The table below lists the mean nearest-neighbour distance, formation energy and minimum direct gap of 14 crystals of space group P-4m2. I calculated all values with PBEsol in VASP.

```
crystal      mean nearest-neighbour distance (Å)  formation energy (eV/atom)  minimum direct gap (eV)
AlGa7Sb8                                    2.65                     -0.1172                      0.1
Si3Ge4Sn                                    2.44                      0.0498                      0.2
ZrHfSe4                                     2.66                     -1.0678                      0.2
Al3AuAs2Se2                                 2.46                     -0.4177                      0.4
RbSrInP2                                    2.94                     -0.4274                      0.6
GaIn5P6                                     2.50                     -0.2217                      0.6
RbMgInP2                                    2.76                     -0.4078                      1.0
CsTiCuN2                                    2.22                     -0.6326                      1.0
Mg3CdO4                                     2.01                     -2.2527                      1.7
Ba2Hf2N3F3                                  2.27                     -2.3871                      2.1
ZrHf2TiO8                                   2.02                     -3.4361                      2.3
Zr2HfSnO8                                   2.05                     -3.0861                      2.5
Si2SnCO8                                    1.53                     -1.8215                      3.2
Si2GeSnO8                                   1.65                     -2.1229                      3.4
```

- The formation energy and the minimum direct gap largely move against each other: the higher the one, the smaller the other, as a rule.
- The rule does not hold for RbMgInP2 compared with ZrHfSe4. Its formation energy is higher (-0.4078 eV/atom versus -1.0678 eV/atom), but its minimum direct gap is larger (1.0 eV versus 0.2 eV).
- Likewise, Si2SnCO8 has a higher formation energy than Ba2Hf2N3F3 (-1.8215 eV/atom and -2.3871 eV/atom), while the minimum direct gap of Si2SnCO8, 3.2 eV, is larger than the 2.1 eV of Ba2Hf2N3F3.
- If I sort the table by formation energy, Si3Ge4Sn comes out on top at 0.0498 eV/atom and ZrHf2TiO8 at the bottom at -3.4361 eV/atom.